# Calculated Fermi velocity, mean nearest-neighbour distance and lattice parameter b for crystals of space group Cmcm

The table below lists the Fermi velocity, mean nearest-neighbour distance and lattice parameter b of 8 crystals of space group Cmcm, calculated with PBEsol in the unnamed code.

| crystal | mean Fermi velocity (×10⁵ m/s) | mean nearest-neighbour distance (Å) | b (Å) |
|---|---|---|---|
| CrB | 3.4 | 1.9528 | 7.7729 |
| TiB | 3.7 | 2.0737 | 8.4176 |
| NbC | 5.6 | 2.1719 | 10.0314 |
| HfB | 4.1 | 2.1961 | 9.0786 |
| YbSi | 0.7 | 2.6821 | 10.4044 |
| CaGa | 5.3 | 2.8847 | 11.4682 |
| ThIr | 6.1 | 2.8862 | 11.2011 |
| LaAl | 2.2 | 2.9385 | 11.6707 |

No clear trend linked the mean nearest-neighbour distance to the Fermi velocity in this set of crystals. At the top of the range for Fermi velocity was ThIr with 6.1 ×10⁵ m/s. At the bottom was YbSi with 0.7 ×10⁵ m/s.